## Results for point defects in crystals that contain oxygen: maximum atomic spin moment and gap between filled and empty levels

Listed below are 9 point defects in crystals that contain oxygen together with their maximum atomic spin moment and gap between filled and empty levels. These values were obtained from WC calculations in SIESTA 5.4.2. All crystal structures had been relaxed with HSE06 before the present calculations were made.

| crystal | crystal structure | defect | max. spin moment of an atom (μB) | gap between filled and empty levels (eV) |
|---|---|---|---|---|
| Ba2SnO4 | I4/mmm | Bi-doped, cell of 35 atoms | 0.20 | 0.00 |
| SiO2 | I-42d | Br-doped, cell of 24 atoms | 0.31 | 0.84 |
| MgMoO4 | C2/m | Ta-doped, cell of 24 atoms | 0.36 | 0.00 |
| BaO | NiAs type | As-doped, cell of 48 atoms | 0.58 | 0.25 |
| Sc2Ge2O7 | C2/m | In-doped, cell of 33 atoms | 0.64 | 0.43 |
| ScV2AgO7 | C2 | W-doped, cell of 33 atoms | 0.74 | 0.03 |
| ZrSiO4 | I4_1/amd | C-doped, cell of 36 atoms | 1.16 | 0.98 |
| Al2O3 | R-3c | Nb-doped, cell of 70 atoms | 1.47 | 0.23 |
| LiO | P6_3/mmc | close pair of Co dopants, cell of 72 atoms | 1.70 | 0.16 |

The gap between filled and empty levels and the maximum atomic spin moment of these crystals do not appear to be related in any clear way.